### Calculated minimum direct gap, elastic constant C12 and shear modulus of crystals of two elements

None of the numbers below were measured. The minimum direct gap, elastic constant C12 and shear modulus of these 14 crystals of two elements were calculated with PBEsol in GPAW 26.7.0.

```
crystal	structure	minimum direct gap (eV)	C12 (GPa)	shear modulus (GPa)
SiGe	R3	0.3	46.5	55.53
AgCl	zinc blende	1.0	39.1	2.18
KC	I4_1/acd	3.2	17.3	8.79
KF	rock salt	6.2	15.1	18.27
GaAs	wurtzite	0.4	47.2	40.99
CaCl2	fluorite	4.7	18.4	15.10
AlP	Pa-3	1.0	55.4	49.39
Si7Ge	I-42m	0.6	62.0	60.13
CsCl	CsCl type	5.2	9.5	11.19
MoN2	P6_3/mmc	1.3	188.2	219.31
Li3Bi	Fm-3m	1.1	24.5	22.95
Rb2O	antifluorite	2.2	9.3	9.99
Si5Sn3	P-43m	0.5	48.5	41.95
BAs	wurtzite	2.2	59.3	130.29
```

MoN2 has the highest shear modulus in the table, at 219.31 GPa, and AgCl the lowest, at 2.18 GPa. Look down the table and a trend appears: crystals whose shear modulus is higher usually have an elastic constant C12 that is higher. Compare KF with AgCl. KF has a higher shear modulus, 18.27 GPa against 2.18 GPa, and still its elastic constant C12, at 15.1 GPa, is lower than that of AgCl, at 39.1 GPa. Likewise, SiGe has a higher shear modulus than Si5Sn3 (55.53 GPa and 41.95 GPa respectively), yet its elastic constant C12 is lower: 46.5 GPa, compared with 48.5 GPa for Si5Sn3.